Here we look at 14 crystals of three elements. For each one the table gives density, formation energy and mean nearest-neighbour distance, calculated with PBE using CP2K 2026.2.

```
crystal          structure  density (g/cm³)  formation energy (eV/atom)  mean nearest-neighbour distance (Å)
VAlRe2               F-43m             13.1                       -0.13                                 2.65
Co3PtSi4                Pm              7.9                       -0.51                                 2.30
TaNb4N5               R-3m              9.6                       -1.03                                 2.20
HfW3Se8                 P1              9.2                       -0.24                                 2.55
Ca3PbO4               C2/m              5.3                       -2.43                                 2.41
TiMoN               I4_1md              7.1                       -0.86                                 2.06
HfVO4                P-4m2              7.9                       -2.78                                 1.97
TiTaC                 Cmmm              9.8                       -0.67                                 2.13
TaNb2Sb3                Cm              9.3                       -0.03                                 2.81
SrTiO3                P4mm              4.9                       -3.16                                 2.08
HfGeO4              I4_1/a              8.3                       -2.57                                 1.86
ZrGeO3    cubic perovskite              5.0                       -2.05                                 2.24
BaTiO3                 R3m              5.7                       -3.09                                 2.06
Zn3Cd2O5             I-4m2              5.9                       -1.23                                 2.08
```

The formation energy and the mean nearest-neighbour distance tend to move together. A crystal with a higher formation energy usually has a larger mean nearest-neighbour distance as well. The tendency does not hold everywhere. Take TiMoN and Ca3PbO4. The formation energy of TiMoN is -0.86 eV/atom and that of Ca3PbO4 is -2.43 eV/atom, so TiMoN has the higher formation energy. Even so, the mean nearest-neighbour distance of TiMoN is smaller than that of Ca3PbO4, 2.06 Å compared with 2.41 Å.

Likewise, compare HfGeO4 with SrTiO3. The formation energy is higher for HfGeO4, at -2.57 eV/atom rather than -3.16 eV/atom. The mean nearest-neighbour distance does not follow this order. It is smaller for HfGeO4, 1.86 Å against 2.08 Å. The formation energy is highest for TaNb2Sb3 (-0.03 eV/atom) and lowest for SrTiO3 (-3.16 eV/atom). The 7 crystals that contain oxygen have a mean formation energy of -2.47 eV/atom. For the rest, the mean is -0.50 eV/atom.